The rows hold 19 crystals of space group P-6 that contain phosphorus. Their shear modulus, bulk modulus and mean nearest-neighbour distance are calculated values, obtained with PET-OMat-S in UPET 0.3.1. The mean atomic mass was not computed. It is read off the chemical formula.

\begin{tabular}{lrrrr}
\hline
crystal & shear modulus (GPa) & mean atomic mass (u) & bulk modulus (GPa) & mean nearest-neighbour distance (Å) \\
\hline
Si3Sn3P8 & 20 & 49.2 & 49.36 & 2.35 \\
Ca3Ag3Sb2P & 29 & 79.8 & 53.55 & 2.87 \\
Ca3Ag3BiP2 & 30 & 79.4 & 54.91 & 2.85 \\
Ca3Au3Sb2P & 19 & 109.5 & 58.40 & 2.83 \\
Si3Ge3P8 & 23 & 39.3 & 59.30 & 2.29 \\
Ca6Ag6As5P & 36 & 71.8 & 59.70 & 2.83 \\
Ca3Ag3As2P & 37 & 69.4 & 60.95 & 2.81 \\
Ca3Ag3AsP2 & 38 & 64.5 & 63.64 & 2.79 \\
Mn3Pd3AsP2 & 25 & 69.0 & 94.85 & 2.44 \\
TaNbP2 & 27 & 84.0 & 140.31 & 2.45 \\
Mg5Co9P7 & 65 & 41.4 & 150.16 & 2.30 \\
Hf3Ru3BiAsP & 61 & 128.2 & 150.29 & 2.57 \\
Ta2NbP3 & 37 & 91.3 & 155.50 & 2.44 \\
GaNi6SnP & 49 & 63.5 & 157.13 & 2.33 \\
Fe6As2P & 54 & 57.3 & 159.72 & 2.30 \\
Hf3Ru3BiP2 & 63 & 123.3 & 160.62 & 2.59 \\
Mn3Co3AsP2 & 81 & 53.2 & 161.75 & 2.30 \\
Mn3Ru3AsP2 & 76 & 67.2 & 172.13 & 2.43 \\
Fe6AsP2 & 82 & 52.4 & 195.50 & 2.27 \\
\hline
\end{tabular}

At the top for mean nearest-neighbour distance stands Ca3Ag3Sb2P, with 2.87 Å. At the bottom stands Fe6AsP2, with 2.27 Å. Mean nearest-neighbour distance and mean atomic mass go together, as a rule. A larger mean nearest-neighbour distance mostly comes with a higher mean atomic mass. Compare Ca3Ag3BiP2 with Hf3Ru3BiAsP. The mean nearest-neighbour distance is 2.85 Å for Ca3Ag3BiP2 and 2.57 Å for Hf3Ru3BiAsP. The mean atomic mass is 79.4 u and 128.2 u. So Ca3Ag3BiP2 has the larger mean nearest-neighbour distance and yet the lower mean atomic mass. Ca3Ag3As2P and Ta2NbP3 likewise go against the tendency. With 2.81 Å, Ca3Ag3As2P has the larger mean nearest-neighbour distance of the two. Ta2NbP3 has 2.44 Å. Yet the mean atomic mass of Ca3Ag3As2P, 69.4 u, is lower than that of Ta2NbP3, 91.3 u.